Calculated volume per atom, minimum optical phonon frequency and Poisson's ratio for crystals of space group C2/m

The table below lists the volume per atom, minimum optical phonon frequency and Poisson's ratio of 12 crystals of space group C2/m, all calculated with PET-MAD-S 1.6+D3(BJ) in UPET.

\begin{tabular}{lrrr}
\hline
crystal & volume per atom (Å³) & min. optical phonon at Γ (cm⁻¹) & Poisson's ratio \\
\hline
YSc5N6 & 11.683 & 165 & 0.17 \\
Sc5InN6 & 11.363 & 140 & 0.20 \\
Al4RuOs & 13.609 & 130 & 0.20 \\
Sc2Al2GaN5 & 9.601 & 114 & 0.20 \\
GeSeS & 21.226 & 93 & 0.29 \\
InS & 22.897 & 56 & 0.26 \\
Bi2Sb4Te3Se6 & 29.400 & 42 & 0.28 \\
Sn2Se3S & 25.384 & 38 & 0.27 \\
Bi2Sb2Te5Se & 32.959 & 37 & 0.26 \\
W2TeSe3 & 21.931 & 17 & 0.27 \\
TiSn4S10 & 22.290 & -27 & 0.25 \\
Ga2Se5 & 24.840 & -68 & 0.22 \\
\hline
\end{tabular}

There is a general tendency for the volume per atom to be smaller where the minimum optical phonon frequency is higher. An exception is Bi2Sb4Te3Se6: its minimum optical phonon frequency (42 cm⁻¹) is higher than that of TiSn4S10 (−27 cm⁻¹), yet its volume per atom, 29.400 Å³, is larger than that of TiSn4S10 (22.290 Å³).

The tendency is also broken by Bi2Sb2Te5Se and Ga2Se5, since Bi2Sb2Te5Se, despite its higher minimum optical phonon frequency (37 cm⁻¹, compared with −68 cm⁻¹ for Ga2Se5), has a volume per atom of 32.959 Å³, which is larger than the 24.840 Å³ of Ga2Se5. The 3 crystals that contain scandium have a mean minimum optical phonon frequency of 140 cm⁻¹, compared with 35 cm⁻¹ for the rest.

For the phonon frequencies tabulated here, negative values correspond to imaginary modes. Such modes indicate that this form of the structure is not stable. It should be kept in mind that such calculations do not tell whether every one of these crystals can be made. Several exist only on paper.